## Calculated electron mean free path at 300 K, c-axis phonon-limited resistivity at 300 K and volume per atom of crystals of space group P4/mmm

For 6 crystals of space group P4/mmm, the electron mean free path at 300 K, c-axis phonon-limited resistivity at 300 K and volume per atom given here were obtained from r2SCAN calculations carried out with the unnamed code. Unlike the other columns, the mean atomic mass is derived from the formula rather than calculated.

| crystal | mean atomic mass (u) | electron mean free path at 300 K (nm) | c-axis phonon-limited resistivity at 300 K (μΩ cm) | volume per atom (Å³) |
|---|---|---|---|---|
| AuRh | 150 | 5 | 12 | 15.5 |
| TaAu | 189 | 7 | 18 | 17.3 |
| TaPt | 188 | 10 | 9 | 16.1 |
| Al3RhRu2 | 64 | 11 | 9 | 13.2 |
| Al3Ni2Rh | 50 | 18 | 9 | 12.3 |
| Al3RhIr2 | 95 | 75 | 5 | 13.3 |

The electron mean free path at 300 K and the c-axis phonon-limited resistivity at 300 K tend to move in opposite directions: where the electron mean free path at 300 K is longer, the c-axis phonon-limited resistivity at 300 K is mostly lower. The tendency does not hold for every pair. TaAu has the longer electron mean free path at 300 K (7 nm against 5 nm for AuRh), yet its c-axis phonon-limited resistivity at 300 K of 18 μΩ cm is higher than that of AuRh, at 12 μΩ cm. The c-axis phonon-limited resistivity at 300 K ranges from 5 μΩ cm for Al3RhIr2 up to 18 μΩ cm for TaAu.